### Density of states near the Fermi level and degree of spin polarisation near the Fermi level of crystals that contain iron

Below are 11 crystals that contain iron. For each, the density of states near the Fermi level and degree of spin polarisation near the Fermi level are given. The values come from AM05 calculations in VASP 6.6.1. Structures: relaxed first with PBEsol, a separate method.

```json
[
  {"crystal": "ThFe2", "structure": "cubic Laves", "DOS within 0.2 eV of the Fermi level (states/eV per atom)": 1.36, "degree of spin polarisation (%)": 54},
  {"crystal": "MnFe2Co2", "structure": "Fmm2", "DOS within 0.2 eV of the Fermi level (states/eV per atom)": 1.36, "degree of spin polarisation (%)": 8},
  {"crystal": "MnFe3Co2", "structure": "P-3m1", "DOS within 0.2 eV of the Fermi level (states/eV per atom)": 1.03, "degree of spin polarisation (%)": 31},
  {"crystal": "FeCo", "structure": "Pmm2", "DOS within 0.2 eV of the Fermi level (states/eV per atom)": 0.95, "degree of spin polarisation (%)": 65},
  {"crystal": "FeNi2Si", "structure": "Heusler", "DOS within 0.2 eV of the Fermi level (states/eV per atom)": 0.91, "degree of spin polarisation (%)": 51},
  {"crystal": "CaMnFeP2", "structure": "I-4m2", "DOS within 0.2 eV of the Fermi level (states/eV per atom)": 0.86, "degree of spin polarisation (%)": 20},
  {"crystal": "Mn3FeNiPd3", "structure": "Imm2", "DOS within 0.2 eV of the Fermi level (states/eV per atom)": 0.84, "degree of spin polarisation (%)": 62},
  {"crystal": "Fe2Co3Ni2Pt", "structure": "Pmmm", "DOS within 0.2 eV of the Fermi level (states/eV per atom)": 0.82, "degree of spin polarisation (%)": 55},
  {"crystal": "Fe4CoPt5", "structure": "P4/mmm", "DOS within 0.2 eV of the Fermi level (states/eV per atom)": 0.78, "degree of spin polarisation (%)": 45},
  {"crystal": "FeCoB", "structure": "Ima2", "DOS within 0.2 eV of the Fermi level (states/eV per atom)": 0.76, "degree of spin polarisation (%)": 28},
  {"crystal": "Fe3NiB2", "structure": "Fmm2", "DOS within 0.2 eV of the Fermi level (states/eV per atom)": 0.74, "degree of spin polarisation (%)": 20}
]
```

No consistent relation between the density of states near the Fermi level and the degree of spin polarisation near the Fermi level appears in this set.